Maximum gap near the Fermi level and distance to the site's neighbours in a set of point defects in crystals that contain tellurium

Listed here are 16 point defects in crystals that contain tellurium together with their maximum gap near the Fermi level and distance to the site's neighbours, each value having been calculated at the PBE level in GPAW.

```
crystal       crystal structure                                            defect  max. gap near the Fermi level (eV)  mean distance to neighbours (Å)
Ga7Te10                     R32                        Cl-doped, cell of 34 atoms                                0.63                             2.42
MgCd2Te2S                  Imm2     25% Al, +2% biaxial strain in the (100) plane                                0.33                             2.51
In2TeSe                       –                                      25% P, sheet                                0.79                             2.53
ZnCdTeSe                    R3m                        As-doped, cell of 28 atoms                                0.66                             2.55
GaInTeSe                      –                                     25% Cd, sheet                                0.40                             2.78
RbCuTe                   P4/nmm   12.5% Zn, +1% biaxial strain in the (001) plane                                0.21                             2.80
CrGeTe3                       –                  V-doped, sheet, cell of 30 atoms                                0.25                             2.80
MgZn3Te4                  P-43m                                          16.7% Ga                                0.45                             2.80
GeBi2Te4                      –                 As-doped, sheet, cell of 28 atoms                                0.59                             2.83
ZnTe                      I-4m2  12.5% I, −1.2% biaxial strain in the (001) plane                                0.98                             2.87
ZnCd3Te4                  P-43m                        Cl-doped, cell of 32 atoms                                0.64                             2.89
Bi2Sb4Te6Se3                  –                                   12.5% Sn, sheet                                0.40                             3.02
GeBiSbTe4                     –                                   6.25% As, sheet                                0.47                             3.07
Cs2Na2TeS                  P4mm                        As-doped, cell of 24 atoms                                1.21                             3.10
GeSnTeSe                    R3m                         I-doped, cell of 28 atoms                                0.45                             3.13
PbTe                  rock salt                        Ag-doped, cell of 32 atoms                                0.67                             3.15
```

The distance to the site's neighbours ranges from 2.42 Å for Cl-doped Ga7Te10 to 3.15 Å for Ag-doped PbTe. The values of the distance to the site's neighbours and the maximum gap near the Fermi level vary independently of each other in this table, as far as can be seen. For MgCd2Te2S with 25% Al the distance to the site's neighbours is 2.51 Å and for In2TeSe with 25% P it is 2.53 Å, nearly the same value, but the maximum gap near the Fermi level is 0.33 eV for the former and 0.79 eV for the latter.